Using PBEsol in VASP, we calculated the band gap, surface energy and maximum atomic spin moment of 6 films with (100) faces that contain fluorine, which the table below summarizes.

```
crystal            crystal structure    film  band gap (eV)  surface energy (J/m²)  max. spin moment of an atom (μB)
Li2CrF6(100)                P4_2/mnm   6.9 Å           0.00                    0.9                              1.96
Sr2Fe2Se2OF2(100)             I4/mmm   8.0 Å           0.00                    0.7                              3.19
Ba2Mn2Se2OF2(100)             I4/mmm   4.2 Å           0.47                    0.6                              4.32
MgFeF4(100)                     Cmmm  13.3 Å           0.00                    0.5                              3.69
AlFeF5(100)                     Immm   3.6 Å           0.40                    0.5                              3.61
MnZnCl2F2(100)                  Cmmm   6.8 Å           1.20                    0.2                              4.40
```

Li2CrF6(100) has the highest surface energy in the table, and MnZnCl2F2(100) has the lowest surface energy. The surface energy mostly decreases as the maximum atomic spin moment increases. Compared with AlFeF5(100), Ba2Mn2Se2OF2(100) has a larger maximum atomic spin moment (4.32 μB against 3.61 μB) but a higher surface energy (0.6 J/m² against 0.5 J/m²), contrary to the trend. Ba2Mn2Se2OF2(100) and MnZnCl2F2(100) are close in maximum atomic spin moment (4.32 μB versus 4.40 μB) but differ clearly in surface energy (0.6 J/m² versus 0.2 J/m²).